## Results for crystals of space group Pmmm that contain tin: lattice parameter a and density of states near the Fermi level

Using the unnamed code at the HSE06 level, we calculated the lattice parameter a and density of states near the Fermi level of 6 crystals of space group Pmmm that contain tin. The table summarizes the results.

```
crystal     a (Å)  DOS within 0.2 eV of the Fermi level (states/eV per atom)
CoNiPd4Sn2  3.902                                                      0.262
NiAuPd4Sn2  3.903                                                      0.290
NiCuPd4Sn2  3.869                                                      0.299
NiAgPd4Sn2  3.882                                                      0.303
NiCuPdSn    3.783                                                      0.312
CoCuAgSn    3.483                                                      0.349
```

- The largest lattice parameter a belongs to NiAuPd4Sn2 (3.903 Å), the smallest to CoCuAgSn (3.483 Å).
- Crystals with a larger lattice parameter a tend to have a lower density of states near the Fermi level.
- NiAuPd4Sn2 departs from this trend: its lattice parameter a of 3.903 Å exceeds the 3.902 Å of CoNiPd4Sn2, yet its density of states near the Fermi level of 0.290 states/eV per atom is higher than the 0.262 states/eV per atom of CoNiPd4Sn2.
- The lattice parameter a grows steadily as one element descends its group: NiCuPd4Sn2 3.869 Å, NiAgPd4Sn2 3.882 Å, NiAuPd4Sn2 3.903 Å.

The calculations leave open whether every crystal listed can be made. A number of them have not been realised outside computation.